For 10 crystals that contain magnesium, the band gap, density and volume per atom were calculated in Quantum ESPRESSO 7.5 at the rVV10 level and are listed in the table. The mean atomic mass is not a calculated result. It follows from the formula.

```
crystal      structure  band gap (eV)  density (g/cm³)  mean atomic mass (u)  volume per atom (Å³)
MgSnS2          P4/nmm          0.556            3.239                 51.78                 26.54
Mg2Pd     antifluorite          0.000            4.077                 51.68                 21.05
MgSiAs2          I-42d          1.219            3.435                 50.56                 24.44
MgCdO2          P4/mmm          0.270            5.787                 42.18                 12.10
KMg2Ga           F-43m          0.000            2.455                 39.36                 26.62
Mg2Cu     antifluorite          0.000            3.010                 37.39                 20.63
MgS             P6_3mc          3.257            2.037                 28.18                 22.98
MgS        zinc blende          3.246            2.036                 28.18                 22.98
MgO          rock salt          4.459            3.481                 20.15                  9.61
CaMgC2O6           R-3          5.000            2.831                 18.44                 10.82
```

The 3 crystals that contain oxygen have a mean band gap of 3.243 eV, the others one of 1.183 eV. Crystals with a higher mean atomic mass mostly have a smaller band gap. Compare MgSnS2 and KMg2Ga: the mean atomic mass of MgSnS2 is higher (51.78 u against 39.36 u), while its band gap of 0.556 eV is larger than the 0.000 eV of KMg2Ga.